### Maximum atomic spin moment and density of crystals of space group Pmm2

The table lists 13 crystals of space group Pmm2. For each, it gives the maximum atomic spin moment and density. All values were calculated with PBEsol in VASP 6.6.1.

| crystal | max. spin moment of an atom (μB) | density (g/cm³) |
|---|---|---|
| Ni3Ir | 0.67 | 13.3 |
| MnFe3CoNiPt2 | 3.24 | 12.2 |
| Co3Ni2Cu3 | 1.60 | 9.4 |
| TiAlAg6 | 0.35 | 9.2 |
| FeCo3 | 2.31 | 9.2 |
| Co7IrSi4 | 0.22 | 9.1 |
| Fe3Co4Ni5 | 2.74 | 9.1 |
| MnCoNi6 | 3.03 | 9.1 |
| MnCoNi2 | 2.87 | 9.1 |
| Mn2NiCuBiSb | 3.87 | 8.7 |
| TiTaAl3Co6Ni | 1.37 | 8.3 |
| HfTiNb2O8 | 0.48 | 7.3 |
| Al6CoNi3Rh2 | 0.35 | 6.8 |

Ni3Ir has the highest density in the table, at 13.3 g/cm³. Al6CoNi3Rh2 has the lowest, at 6.8 g/cm³. The density and the maximum atomic spin moment show no clear relation in this table.

Consider the crystals that contain aluminium. There are 3 of them. On average their density is 8.1 g/cm³, against 9.7 g/cm³ for the others. FeCo3 and Co7IrSi4 have nearly the same density: 9.2 g/cm³ and 9.1 g/cm³. Their maximum atomic spin moment differs clearly: 2.31 μB and 0.22 μB.